**The minimum direct gaps of crystals that contain indium**

The following table holds results for 16 crystals that contain indium, namely their minimum direct gaps. These were computed with PBEsol+D3(BJ) in GPAW. The crystal structures used here were relaxed beforehand with PBEsol. The mean atomic mass follows from the formula of each crystal, so it is known before any calculation is run.

```
crystal              mean atomic mass (u)  minimum direct gap (eV)
AlIn2As3 (Cm)                        80.2                     0.30
AlIn2N3 (Cm)                         49.8                     0.58
AlGaIn2As2P2 (Pmm2)                  67.3                     0.67
InCuO2 (R-3m)                        52.6                     0.71
In2CdSe4 (I-4)                       94.0                     0.85
AlGaInN3 (Imm2)                      42.3                     1.19
Al3InAs3P (Pm)                       56.4                     1.20
Al2InSbN4 (Pm)                       43.3                     1.31
Ga5InN6 (Cm)                         45.6                     1.32
Sr2InPO6 (Fm-3m)                     41.7                     1.44
AlGaInP3 (Imm2)                      50.7                     1.45
AlGa2InS6 (Cm)                       47.4                     1.51
Al3InP4 (Pm)                         40.0                     1.66
In2Ge2O7 (C2/m)                      44.3                     2.00
AlGaIn2O6 (P-6m2)                    42.2                     2.14
AlInO3 (R32)                         38.0                     2.80
```

The largest minimum direct gap in the table belongs to AlInO3 (2.80 eV), and the smallest to AlIn2As3 (0.30 eV). Across most of the table, the crystals with a larger minimum direct gap are the ones with a lower mean atomic mass. This does not hold for AlGaInP3 and AlGaInN3. Although AlGaInP3 has the larger minimum direct gap of the two (1.45 eV against 1.19 eV), its mean atomic mass is higher, at 50.7 u against 42.3 u. Among the crystals, 3 contain arsenic. Their mean minimum direct gap is 0.72 eV, compared with 1.46 eV for the remaining ones.